For 11 crystals that contain calcium we calculated mean nearest-neighbour distance and band gap with LDA, using SIESTA 5.4.2, and collected the results in the table. The mean atomic mass is not a result of the calculations. It follows directly from the formula.

```
crystal       structure  mean nearest-neighbour distance (Å)  band gap (eV)  mean atomic mass (u)
SrCaRu4P4          Cmmm                                2.479            0.0                  65.6
CaCuSe2          P4/mmm                                2.563            0.0                  65.4
Ca3FeN3          P6_3/m                                2.028            0.0                  31.2
CaAgAs         P6_3/mmc                                2.747            0.0                  74.3
Ca2Zr2Te3Se3       Amm2                                2.779            0.0                  88.2
CaZrN2             R-3m                                2.287            0.3                  39.8
Ca3Bi2            P-3m1                                3.156            0.4                 107.6
CaZr2PbO6         I-42m                                2.162            3.3                  52.6
Ca2WMoO8            I-4                                1.885            3.4                  40.7
CaWO4            I4_1/a                                1.890            3.9                  48.0
Ca2SiO4          I4/mmm                                1.918            4.2                  24.6
```

No crystal here exceeds the mean nearest-neighbour distance of Ca3Bi2, which is 3.156 Å, and none falls below that of Ca2WMoO8, which is 1.885 Å. In most pairs, the crystal with the higher mean atomic mass also has the larger mean nearest-neighbour distance. The tendency does not hold for Ca2WMoO8 and Ca3FeN3. The mean atomic mass of Ca2WMoO8 is higher, at 40.7 u against 31.2 u, but its mean nearest-neighbour distance is smaller: 1.885 Å against 2.028 Å.